Values of minimum direct gaps in crystals that contain sulfur

Using VASP and PBEsol, we obtained the minimum direct gaps of 9 crystals that contain sulfur, listed in the table that follows. The geometries used throughout were relaxed beforehand with PBE, a different method from the one used for the properties. The mean atomic mass listed alongside is simply derived from each formula.

| crystal | structure | minimum direct gap (eV) | mean atomic mass (u) |
|---|---|---|---|
| Cd6Te2SeS3 | P31m | 0.183 | 92 |
| Cu6Hg3As4S12 | R3 | 0.205 | 67 |
| SnAs2S4 | Pnma | 0.725 | 57 |
| Ba3Zr2S7 | I4/mmm | 0.736 | 68 |
| PbAs2S4 | Pnma | 0.889 | 69 |
| GeAs2S4 | Pnma | 0.924 | 50 |
| BaZrS3 | Pnma | 0.963 | 65 |
| LiNbS2 | P6_3/mmc | 1.559 | 41 |
| MgZn2S3 | Pmm2 | 2.191 | 42 |

Looking at the minimum direct gap, the largest value belongs to MgZn2S3 (2.191 eV) and the smallest to Cd6Te2SeS3 (0.183 eV). As a rule, though not a strict one, the minimum direct gap decreases as the mean atomic mass increases. PbAs2S4 and Cu6Hg3As4S12 run against this pattern. PbAs2S4 has the higher mean atomic mass (69 u vs. 67 u), and still its minimum direct gap, 0.889 eV, is larger than the 0.205 eV found for Cu6Hg3As4S12. Replacing one element by the one below it in the same group does not shift the minimum direct gap the same way each time, as GeAs2S4 0.924 eV, SnAs2S4 0.725 eV, PbAs2S4 0.889 eV shows.